Below, 13 crystals of space group P-6m2 are listed together with their formation energy, elastic constant C11 and longitudinal speed of sound. All values were computed in UPET with PET-OMAD-S.

| crystal | formation energy (eV/atom) | C11 (GPa) | longitudinal speed of sound (km/s) |
|---|---|---|---|
| Ta2Nb2VN5 | −1.334 | 556.8 | 7.31 |
| Zr4AlIn | −0.326 | 166.5 | 4.89 |
| HfAlWC | −0.407 | 298.1 | 5.19 |
| ZrTaCu2 | 0.226 | 144.4 | 3.86 |
| Nb4SeS3 | −0.989 | 217.2 | 6.02 |
| TiNbIr6 | −0.661 | 549.5 | 5.38 |
| Ti6ZnSn | −0.215 | 200.1 | 5.86 |
| Ti2NCl | −1.281 | 285.2 | 7.52 |
| La2Be3P4 | −0.627 | 98.0 | 5.25 |
| GaIr2Bi | 0.045 | 166.8 | 3.73 |
| Li5Hg | −0.102 | 25.6 | 2.82 |
| BaLiAs | −0.951 | 69.2 | 3.68 |
| CuIr3 | 0.076 | 584.2 | 5.08 |

The formation energy ranges from −1.334 eV/atom for Ta2Nb2VN5 to 0.226 eV/atom for ZrTaCu2. A higher formation energy is, for most entries, accompanied by a lower longitudinal speed of sound. Compared with BaLiAs, Ti6ZnSn combines a higher formation energy (−0.215 eV/atom versus −0.951 eV/atom) with a higher longitudinal speed of sound (5.86 km/s versus 3.68 km/s), contrary to the tendency stated above.